# Table of density, volume per atom and Fermi velocity for crystals of three elements

Listed are 7 crystals of three elements. For each, density, volume per atom and Fermi velocity were calculated with AM05+SOC, using VASP 6.6.1.

```
crystal     structure  density (g/cm³)  volume per atom (Å³)  mean Fermi velocity (×10⁵ m/s)
Al2PtMo        P4/mmm            9.953                14.390                           3.476
Al2PtW         P4/mmm           12.468                14.414                           6.018
Al2PtRu        P4/mmm           10.790                13.471                           7.320
MgZnSn   half-Heusler            5.368                21.487                           8.730
MgAuSn   half-Heusler            8.592                21.901                           9.540
MgAgSn   half-Heusler            6.218                22.333                           9.642
MgCuSn   half-Heusler            5.873                19.468                           9.739
```

Crystals with a higher Fermi velocity tend to have a lower density. MgAgSn departs from the tendency relative to MgZnSn: Fermi velocity 9.642 ×10⁵ m/s against 8.730 ×10⁵ m/s, density 6.218 g/cm³ against 5.368 g/cm³. Its density is thus higher although its Fermi velocity is higher. Crystals that contain tin (4 entries) have a mean Fermi velocity of 9.413 ×10⁵ m/s, the others one of 5.605 ×10⁵ m/s.